The minimum direct gap and effective electron mass of crystals that contain gallium

The values in the table below are the minimum direct gap and effective electron mass of 10 crystals that contain gallium, calculated with LDA using VASP. Before these calculations, the structures were relaxed with PBE. The mean atomic mass in the table is not a result of the calculations but follows directly from the formula.

| crystal | structure | mean atomic mass (u) | minimum direct gap (eV) | electron mass (mₑ) |
|---|---|---|---|---|
| ScGaSi2O7 | C2 | 25.7 | 3.882 | 0.61 |
| AlGaO3 | R-3 | 28.9 | 3.860 | 0.31 |
| Al3GaO6 | Cm | 24.7 | 3.602 | 0.36 |
| Ga2SiO5 | Pnma | 30.9 | 3.120 | 0.34 |
| Y2GaInO6 | P-6m2 | 45.8 | 2.401 | 0.36 |
| Al3Ga2AsP4 | R3m | 41.9 | 1.230 | 0.35 |
| AlGaWO6 | P-42_1m | 41.8 | 1.211 | 0.70 |
| AlGa2In2P5 | R3m | 55.1 | 0.714 | 0.08 |
| Al2Ga2InAs5 | Cm | 68.3 | 0.360 | 0.03 |
| Al3GaB2As6 | Cm | 51.8 | 0.307 | 0.22 |

The largest effective electron mass belongs to AlGaWO6 and the smallest effective electron mass belongs to Al2Ga2InAs5, with values of 0.70 mₑ and 0.03 mₑ. The effective electron mass and the mean atomic mass broadly run against each other here, so that a larger effective electron mass usually comes with a lower mean atomic mass. An example that does not follow the pattern is Y2GaInO6, whose effective electron mass of 0.36 mₑ exceeds the 0.31 mₑ of AlGaO3, while the mean atomic mass of Y2GaInO6 (45.8 u) is higher than that of AlGaO3 (28.9 u).